Table of minimum direct gaps: crystals that contain aluminium

For this sheet I ran revPBE+D3(BJ) calculations in CP2K on 11 crystals that contain aluminium. The table gives the resulting minimum direct gaps. I did not relax the structures again, as this had been done beforehand with PBE. Unlike the other columns, the mean atomic mass comes from the formula and not from any calculation.

```
crystal    structure  minimum direct gap (eV)  mean atomic mass (u)
AlGaIn3N5         Cm                      0.4                 51.12
AlGa2BAs4         Pm                      0.6                 59.62
AlGaIn2N4         Cm                      0.8                 47.80
AlInAsP         Pmm2                      0.9                 61.92
AlGaIn2P4         Cm                      1.0                 56.28
AlCuS2         I-42d                      1.6                 38.66
Al2AsP           R3m                      2.1                 39.96
AlGa2InO6         Cm                      2.2                 37.72
LaAl2BiO6        R32                      2.5                 49.78
AlGa3O6           Cm                      2.7                 33.21
AlGaO3            Cm                      3.1                 28.94
```

The mean atomic mass and the minimum direct gap tend to move in opposite directions: where the mean atomic mass is higher, the minimum direct gap is mostly smaller. Not every pair follows this. For AlInAsP the mean atomic mass is 61.92 u and for AlGaIn3N5 it is 51.12 u, so AlInAsP has the higher mean atomic mass, yet the minimum direct gap of AlInAsP, 0.9 eV, is larger than that of AlGaIn3N5, 0.4 eV. Among these crystals, the minimum direct gap of AlGaO3 is largest, at 3.1 eV, while that of AlGaIn3N5 is smallest, at 0.4 eV.